Here you find 12 films with (11-20) faces, each with its electron affinity, band gap and ionisation energy. These numbers come from PBE calculations run in Quantum ESPRESSO 7.5.

| crystal | crystal structure | film | electron affinity (eV) | band gap (eV) | ionisation energy (eV) |
|---|---|---|---|---|---|
| Ba2SO(11-20) | P3m1 | 9.2 Å | 1.752 | 2.1 | 3.89 |
| SrZn2Sb2(11-20) | P-3m1 | 6.8 Å | 3.239 | 0.6 | 3.82 |
| Y2Se2S(11-20) | P-6m2 | 8.8 Å | 3.316 | 0.8 | 4.10 |
| SiSn(11-20) | R-3m | 4.2 Å, H-capped | 3.326 | 1.7 | 5.06 |
| MgAl2N2(11-20) | R-3m | 7.6 Å | 3.415 | 0.5 | 3.96 |
| InAu2BiSb2(11-20) | R3m | 4.6 Å | 4.008 | 0.5 | 4.51 |
| ZnCdTeSe(11-20) | R3m | 8.8 Å | 4.021 | 1.5 | 5.48 |
| Cu3Ag2BrCl4(11-20) | R3m | 7.9 Å | 4.158 | 1.2 | 5.39 |
| ZnSiN2(11-20) | R-3m | 7.1 Å | 4.364 | 0.2 | 4.58 |
| Al2InSb3(11-20) | P3m1 | 6.7 Å | 4.644 | 0.2 | 4.82 |
| GaInAsN(11-20) | P3m1 | 5.7 Å | 4.695 | 0.4 | 5.12 |
| Al4GaSbAs4(11-20) | R3m | 6.2 Å | 4.905 | 0.2 | 5.13 |

- Of all crystals here, SrZn2Sb2(11-20) comes out with the lowest ionisation energy, 3.82 eV. At the other end is ZnCdTeSe(11-20), with 5.48 eV.
- In most cases, the crystal with the larger electron affinity also has the higher ionisation energy.
- An exception: Al2InSb3(11-20) has an electron affinity of 4.644 eV and ZnCdTeSe(11-20) one of 4.021 eV, so the electron affinity of Al2InSb3(11-20) is larger. Even so, the ionisation energy of Al2InSb3(11-20) (4.82 eV) is lower than that of ZnCdTeSe(11-20) (5.48 eV).
- A similar electron affinity does not guarantee a similar ionisation energy. Y2Se2S(11-20) and SiSn(11-20) have 3.316 eV and 3.326 eV, but 4.10 eV and 5.06 eV.